## The densities of states near the Fermi level of crystals that contain hafnium

For 10 crystals that contain hafnium, we calculated the densities of states near the Fermi level with PBE, using FLEUR. The results are collected in the table that follows. The atomic positions and cell shapes come from an earlier relaxation with PBEsol, a different method from the one used for the values themselves. The mean atomic mass in the table is not a result of the calculations. It follows directly from the chemical formula.

```
crystal        structure  mean atomic mass (u)  DOS within 0.2 eV of the Fermi level (states/eV per atom)
HfCrN2              Pmm2                  64.6                                                       0.21
Hf2NbCN2            P3m1                  81.7                                                       0.29
HfTiSi2Ge2          F222                  71.3                                                       0.35
HfTiN2              Pmmn                  63.6                                                       0.36
Hf3TiN4            Pm-3m                  79.9                                                       0.37
HfW2         cubic Laves                 182.1                                                       0.43
Hf3MoN4            P-6m2                  85.9                                                       0.51
HfMoC               P31m                  95.5                                                       0.58
Hf2Co       antifluorite                 138.6                                                       0.83
Hf2V               P-6m2                 136.0                                                       1.02
```

Of all the crystals in the table, Hf2V has the highest density of states near the Fermi level, at 1.02 states/eV per atom, and HfCrN2 has the lowest, at 0.21 states/eV per atom. There is a general tendency in the table for a higher mean atomic mass to go along with a higher density of states near the Fermi level. One exception is Hf2NbCN2. Its mean atomic mass of 81.7 u is higher than the 63.6 u of HfTiN2, but its density of states near the Fermi level, at 0.29 states/eV per atom, is lower than that of HfTiN2, at 0.36 states/eV per atom. Another case of this kind involves HfW2 and HfMoC. With a higher mean atomic mass of 182.1 u against 95.5 u for HfMoC, HfW2 might be expected to follow the tendency, yet its density of states near the Fermi level of 0.43 states/eV per atom is lower than the 0.58 states/eV per atom found for HfMoC. The 5 crystals that contain nitrogen have a mean density of states near the Fermi level of 0.35 states/eV per atom, while the rest average 0.64 states/eV per atom.